This entry gives the calculated distance to the site's neighbours and substitution energy for 9 point defects in crystals that contain silicon, obtained with HSE06 in the unnamed code.

| crystal | crystal structure | defect | mean distance to neighbours (Å) | substitution energy (eV) |
|---|---|---|---|---|
| SiO2 | P4_12_12 | Se-doped, cell of 24 atoms | 1.81 | 8.564 |
| Si3N4 | P6_3/m | Rh-doped, cell of 42 atoms | 1.94 | 7.263 |
| BeSiN2 | Pna2_1 | As-doped, cell of 64 atoms | 2.08 | 6.614 |
| ZrCo2Si2 | I4/mmm | W-doped, cell of 25 atoms | 2.92 | 3.616 |
| SiB3 | Imma | Sn-doped, cell of 32 atoms | 2.17 | 1.106 |
| HfSi2 | Cmcm | Sn-doped, cell of 30 atoms | 2.79 | 0.875 |
| In2Si2O7 | C2/m | Mn-doped, cell of 33 atoms | 2.05 | -0.040 |
| MgCu2SiSe4 | Pmn2_1 | S-doped, cell of 32 atoms | 2.32 | -0.306 |
| Zr5Si3 | P6_3/mcm | As-doped, cell of 32 atoms | 2.94 | -0.705 |

The distance to the site's neighbours and the substitution energy mostly run in opposite directions: a larger distance to the site's neighbours usually comes with a lower substitution energy. W-doped ZrCo2Si2 runs against this trend. Its distance to the site's neighbours is larger than that of Mn-doped In2Si2O7 (2.92 Å against 2.05 Å), yet its substitution energy is higher (3.616 eV against -0.040 eV). With distances to the site's neighbours of 2.08 Å and 2.05 Å, As-doped BeSiN2 and Mn-doped In2Si2O7 are close in distance to the site's neighbours. Their substitution energies, 6.614 eV and -0.040 eV, are not. The defect energies apply to neutral defects, with atoms exchanged with the pure elements.